Calculated values of maximum zone-centre phonon frequency without LO shift and formation energy for a set of crystals of space group Pmmm

The table below lists the maximum zone-centre phonon frequency without LO shift and formation energy of 13 crystals of space group Pmmm, all calculated with PET-OMat-S in UPET 0.3.1.

| crystal | max. phonon at Γ, no LO shift (cm⁻¹) | formation energy (eV/atom) |
|---|---|---|
| NiPtIr2 | 212 | 0.0663 |
| CuAgAuSn | 148 | 0.0062 |
| VCr3C4 | 695 | −0.0292 |
| Fe3Ni4Pt | 279 | −0.0742 |
| Zr2SiGeTe8 | 258 | −0.2482 |
| ZrTa2NbSi4 | 381 | −0.3102 |
| HfTi3Si2Ge2 | 334 | −0.4654 |
| TiAl3Ru2 | 381 | −0.5039 |
| Zr2TaMoB8 | 773 | −0.7409 |
| YSc2BN4 | 714 | −0.9090 |
| YSc2InN4 | 589 | −1.3049 |
| YSc2GaN4 | 597 | −1.3680 |
| YSc2AlN4 | 630 | −1.6177 |

Crystals with a higher maximum zone-centre phonon frequency without LO shift tend to have a lower formation energy, though not in every case. An example that goes the other way: the maximum zone-centre phonon frequency without LO shift of VCr3C4 (695 cm⁻¹) is higher than that of TiAl3Ru2 (381 cm⁻¹), and still VCr3C4 has a higher formation energy, −0.0292 eV/atom compared with −0.5039 eV/atom. If you split the table, the 4 crystals that contain yttrium come to a mean formation energy of −1.2999 eV/atom, compared with −0.2555 eV/atom for the rest.